Below are 15 crystals that contain platinum with their density of states near the Fermi level and degree of spin polarisation near the Fermi level. The values come from PBEsol calculations run in Quantum ESPRESSO. No calculation lies behind the mean atomic mass. It follows directly from the formula.

| crystal | structure | DOS within 0.2 eV of the Fermi level (states/eV per atom) | mean atomic mass (u) | degree of spin polarisation (%) |
|---|---|---|---|---|
| VPt3 | Cu3Au type | 1.1 | 159 | 72.1 |
| CoCu3Pt3 | Imm2 | 1.2 | 119 | 40.8 |
| MnFeNi3Pt3 | Pmm2 | 0.7 | 109 | 23.4 |
| MnPtGe | P4_2/mmc | 0.5 | 108 | 10.0 |
| Co2Pd5Pt | Pm | 1.1 | 106 | 57.3 |
| Co2PdPt | Pmmm | 1.2 | 105 | 69.2 |
| Co5CuPt2 | P3m1 | 0.9 | 94 | 61.2 |
| Co3Ni3Pt2 | Pm | 1.1 | 93 | 70.5 |
| Co2Ni2Pt | R-3m | 1.2 | 86 | 73.8 |
| Fe2Co2Pt | R3m | 1.1 | 85 | 70.3 |
| Co3Ni3Pt | R3m | 1.2 | 78 | 73.6 |
| CoNi6Pt | Pmm2 | 1.5 | 76 | 75.7 |
| Fe4Co3Pt | P4/mmm | 0.7 | 74 | 53.5 |
| Fe6CoPt | P4/mmm | 0.6 | 74 | 40.8 |
| MnFe6Pt | P4/mmm | 1.0 | 73 | 14.1 |

Crystals with a higher degree of spin polarisation near the Fermi level tend to have a higher density of states near the Fermi level as well. Compare VPt3 with CoCu3Pt3. With 72.1 % against 40.8 %, VPt3 has the higher degree of spin polarisation near the Fermi level. Its density of states near the Fermi level, however, is lower, at 1.1 states/eV per atom against 1.2 states/eV per atom. Fe4Co3Pt and MnFe6Pt form a further exception. For Fe4Co3Pt the degree of spin polarisation near the Fermi level is 53.5 % and for MnFe6Pt it is 14.1 %, so Fe4Co3Pt has the higher degree of spin polarisation near the Fermi level. Even so, the density of states near the Fermi level of Fe4Co3Pt, 0.7 states/eV per atom, is lower than that of MnFe6Pt, 1.0 states/eV per atom.